# Calculated maximum shift of a host atom, defect formation energy and outward shift of the neighbours of cobalt vacancies

Listed below are the maximum shift of a host atom, defect formation energy and outward shift of the neighbours of 9 cobalt vacancies, each of them calculated at the PET-OMat-S level with UPET.

```
crystal    crystal structure                                                      defect  max. shift of a host atom (Å)  defect formation energy (eV)  mean outward shift of neighbours (Å)
Fe5Co3                 Im-3m                                Co vacancy, cell of 31 atoms                            0.1                         1.911                                 -0.07
CoNiGe2               Pmn2_1                                Co vacancy, cell of 31 atoms                            0.2                         1.032                                 -0.03
FeCoNiPt              P4/mmm                                Co vacancy, cell of 31 atoms                            0.1                         1.804                                 -0.02
Fe2Co3Cu3               P4mm  Co vacancy (next to 4 Co, 4 Cu and 4 Fe), cell of 31 atoms                            0.0                         1.492                                 -0.02
FeCoNi                  I4mm                                Co vacancy, cell of 26 atoms                            0.0                         1.590                                 -0.01
CoBi               NiAs type                                Co vacancy, cell of 31 atoms                            0.0                        -0.417                                 -0.01
Co                       fcc                                Co vacancy, cell of 26 atoms                            0.0                         1.765                                  0.00
CoSbS                  P2_13                                Co vacancy, cell of 23 atoms                            0.2                         1.917                                  0.04
CoCl2                      –                         Co vacancy, sheet, cell of 35 atoms                            0.2                        -1.067                                  0.14
```

Within this set, the Co vacancy in CoSbS has the highest defect formation energy, at 1.917 eV, whereas the Co vacancy in CoCl2 has the lowest defect formation energy, at -1.067 eV. For the crystals considered here, knowing the defect formation energy says little about the outward shift of the neighbours, as no consistent relation between them can be seen. The 4 crystals that contain iron have a mean defect formation energy of 1.699 eV, while the remaining ones have a mean of 0.646 eV. A close match in defect formation energy does not guarantee a similar outward shift of the neighbours: the Co vacancy in Fe5Co3 and the Co vacancy in CoSbS, with 1.911 eV and 1.917 eV, have an outward shift of the neighbours of -0.07 Å and 0.04 Å respectively. The defects considered here are neutral, and their energies refer to atoms exchanged with the pure elements.